The following table holds change in volume per atom and distance to the site's neighbours of 9 point defects in crystals that contain tungsten, as computed with revTPSS in VASP 6.6.1.

```
crystal,crystal structure,defect,change in volume (%),mean distance to neighbours (Å)
RuWN,P4/nmm,12.5% C,0.679,2.06
W3MoB8,P3m1,12.5% O,12.347,2.10
TiWN,Cm,16.7% Zr,2.322,2.18
ZrWC,P3m1,"Hf-doped, cell of 27 atoms",-0.302,2.26
W2MoC3,P-6m2,16.7% P,5.845,2.42
WP,I4_1md,"S-doped, cell of 36 atoms",-0.003,2.45
W2Si3Ge,I4_1md,"Ga-doped, cell of 24 atoms",0.622,2.66
WSiGe,I4mm,20% Ta,1.444,2.68
TaWMo2Si8,Pmmm,6.25% In,2.797,2.72
```

- For the distance to the site's neighbours, TaWMo2Si8 with 6.25% In leads the table with 2.72 Å, and RuWN with 12.5% C comes last with 2.06 Å.
- Comparing the distance to the site's neighbours with the change in volume per atom across the table reveals no clear pattern.
- We split the table: 3 crystals contain silicon and average 2.69 Å for the distance to the site's neighbours, the remaining ones 2.25 Å.